### Density and lattice parameter a of crystals of the ReO3 type, calculated values

For this sheet I ran LDA calculations in VASP on 11 crystals of the ReO3 type. The table gives the resulting density and lattice parameter a. The column of mean atomic mass needs no calculation, since the formula determines it.

```
crystal	mean atomic mass (u)	density (g/cm³)	a (Å)
ScF3	25.49	2.7	3.980
Na3Ga	34.67	1.3	5.648
ZrO3	34.81	3.4	4.093
NaCa3	35.81	1.0	6.107
TaO3	57.24	6.4	3.900
TaF3	59.49	6.0	4.037
Ti3Sn	65.58	3.4	5.057
In3As	104.85	4.1	5.556
La3Ag	131.15	4.5	5.784
AgPt3	173.28	10.3	4.823
Au3Pd	174.33	9.6	4.936
```

In most cases, the crystal with the higher mean atomic mass also has the higher density. The tendency does not hold for In3As and TaO3: although the mean atomic mass of In3As (104.85 u) is higher than that of TaO3 (57.24 u), the density of In3As (4.1 g/cm³) is lower than that of TaO3 (6.4 g/cm³). Although the atoms of In3As are heavier, In3As is the less dense of the two. The reason is its larger volume per atom, 42.87 Å³ compared with 14.83 Å³ for TaO3. The density is highest for AgPt3, with 10.3 g/cm³, and lowest for NaCa3, with 1.0 g/cm³.